For 10 point defects in crystals that contain arsenic, change in volume per atom, density of states near the Fermi level and distance to the site's neighbours were calculated with PBEsol, using VASP. The table gives the results.

```
crystal     crystal structure                                            defect  change in volume (%)  DOS within 0.4 eV of the Fermi level (states/eV per atom)  mean distance to neighbours (Å)
BaPd2As2               P4/mmm                                             25% K                 -1.39                                                      0.571                             3.46
Na5Cd2As3              I4/mmm                                            10% Ba                  6.87                                                      0.170                             3.36
RbSr3AsSe2             P4/mmm                        Te-doped, cell of 28 atoms                  1.64                                                      0.228                             3.31
Na2Mn2SbAs               P4mm                                            25% Cu                  8.36                                                      0.595                             2.76
FeOsSb3As                  Pm                                           8.33% P                 -2.20                                                      0.416                             2.64
Ga2AsN                    R3m                                          14.3% Te                  2.92                                                      0.151                             2.57
MoAs                   I4_1md  5.56% P, +0.5% biaxial strain in the (001) plane                 -0.46                                                      0.653                             2.47
InB2As2P                 P3m1                        Zn-doped, cell of 24 atoms                  3.64                                                      0.125                             2.33
AlGaAsN                  P3m1                         P-doped, cell of 36 atoms                 -0.74                                                      0.136                             2.30
CaFe2As2               I4/mmm                        Co-doped, cell of 25 atoms                 -0.11                                                      0.619                             2.30
```

Across these crystals, distance to the site's neighbours does not follow density of states near the Fermi level in any clear way.